What follows is a table of minimum direct gap and volume per atom for 6 crystals that contain carbon, computed with the unnamed code at the PBE level.

| crystal | structure | minimum direct gap (eV) | volume per atom (Å³) |
|---|---|---|---|
| Be2C | Fm-3m | 4.1 | 6.8 |
| SiC | wurtzite | 4.0 | 10.5 |
| SiC | P6_3mc | 3.3 | 10.5 |
| SiC | Pnma | 3.0 | 12.0 |
| SiC | Pm-3n | 2.1 | 12.8 |
| K2PtC2 | P-3m1 | 1.0 | 24.6 |

In general, the minimum direct gap runs against the volume per atom: where the volume per atom is larger, the minimum direct gap is usually smaller. The minimum direct gap is largest for Be2C, with 4.1 eV, and smallest for K2PtC2, with 1.0 eV. PBE usually gives volumes slightly larger than measured ones, and so densities that are slightly too low.